Results for crystals of the WC type: lattice parameter c, density of states near the Fermi level and minimum optical phonon frequency

My calculations with LDA in the unnamed plane-wave code gave the lattice parameter c, density of states near the Fermi level and minimum optical phonon frequency of the 10 crystals of the WC type shown in the table.

```
crystal,c (Å),DOS within 0.2 eV of the Fermi level (states/eV per atom),min. optical phonon at Γ (cm⁻¹)
WC,2.8124,0.148,600.13
NbN,2.8398,0.122,535.03
TaC,2.8420,0.779,512.64
WN,2.8608,0.488,491.69
MoSb,3.5529,0.465,241.12
AlCu,3.9777,0.236,183.35
MgZn,4.3712,0.296,143.65
TiCu,4.4811,0.986,125.81
NbCu,4.5624,0.777,123.67
TaCu,4.4945,0.614,116.20
```

At the top of the range for minimum optical phonon frequency is WC with 600.13 cm⁻¹, and at the bottom is TaCu with 116.20 cm⁻¹. In general I found that a larger lattice parameter c goes together with a lower minimum optical phonon frequency, but not in every case. An example that breaks the pattern is NbCu compared with TaCu. Its lattice parameter c (4.5624 Å) is larger than that of TaCu (4.4945 Å), and still its minimum optical phonon frequency (123.67 cm⁻¹) is higher than the 116.20 cm⁻¹ of TaCu. The mean minimum optical phonon frequency is 137.26 cm⁻¹ among the 4 crystals that contain copper and 420.71 cm⁻¹ among those that do not.